The table lists density and maximum zone-centre phonon frequency without LO shift for 16 crystals that contain silver, calculated with LDA in GPAW 26.7.0. The mean atomic mass depends only on the formula of a crystal and is therefore not part of the calculated results.

| crystal | structure | mean atomic mass (u) | density (g/cm³) | max. phonon at Γ, no LO shift (cm⁻¹) |
|---|---|---|---|---|
| AlNi2Ag | Heusler | 63 | 8.6 | 282.9 |
| InAg | P6/mmm | 111 | 8.7 | 194.2 |
| ZnAg3 | Cmmm | 97 | 10.5 | 213.9 |
| Mg2AgAu | Heusler | 88 | 8.8 | 265.6 |
| LiAg | I4_1/amd | 57 | 6.4 | 384.7 |
| SrAgP | P6_3/mmc | 75 | 5.7 | 261.7 |
| Li2AgPd | Heusler | 57 | 7.2 | 439.0 |
| MgAgPdSn | F-43m | 89 | 8.8 | 227.0 |
| Ag2S | antifluorite | 83 | 7.6 | 84.3 |
| ZnAg | CsCl type | 87 | 9.9 | 166.9 |
| Ti2InAg | P4mm | 80 | 7.8 | 271.2 |
| Ag2Sn | antifluorite | 111 | 8.8 | 161.3 |
| Cd2AgSn | F-43m | 113 | 9.2 | 99.2 |
| NaAg2 | cubic Laves | 80 | 6.9 | 239.9 |
| Ba2AgAuBi2 | P-6m2 | 166 | 9.0 | 136.5 |
| Li2AlAg | F-43m | 37 | 4.3 | 415.4 |

As a rule, though not without exceptions, the maximum zone-centre phonon frequency without LO shift is lower for crystals whose mean atomic mass is higher. A departure from this pattern is seen for InAg and Ag2S. Their mean atomic masses are 111 u and 83 u, so InAg has the higher mean atomic mass, but the maximum zone-centre phonon frequencies without LO shift are 194.2 cm⁻¹ and 84.3 cm⁻¹, so the maximum zone-centre phonon frequency without LO shift of InAg is higher. In maximum zone-centre phonon frequency without LO shift, the table spans from Ag2S, at 84.3 cm⁻¹, up to Li2AgPd, at 439.0 cm⁻¹.